# Lattice parameter a, lattice parameter b and density of crystals of space group Iba2

For 6 crystals of space group Iba2 we calculated the lattice parameter a, lattice parameter b and density with r2SCAN in VASP 6.6.1, and the results are gathered in the table below. The mean atomic mass in the table was not calculated but simply worked out from each formula.

| crystal | mean atomic mass (u) | a (Å) | b (Å) | density (g/cm³) |
|---|---|---|---|---|
| SiC | 20.05 | 5.40 | 5.5199 | 3.31 |
| GeB | 41.72 | 5.39 | 6.4199 | 5.22 |
| GeC | 42.32 | 5.69 | 5.7099 | 6.07 |
| SiGe | 50.36 | 6.79 | 6.7933 | 4.27 |
| SiSn | 73.40 | 7.33 | 7.3323 | 4.94 |
| GeSn | 95.67 | 7.48 | 7.5081 | 6.03 |

On the whole, the mean atomic mass follows the lattice parameter a: where the lattice parameter a is larger, the mean atomic mass tends to be higher too. The tendency does not hold for SiC and GeB. Although the lattice parameter a of SiC is larger (5.40 Å against 5.39 Å), its mean atomic mass is lower than that of GeB (20.05 u against 41.72 u). Looking at the lattice parameter a, the values span from 5.39 Å for GeB to 7.48 Å for GeSn.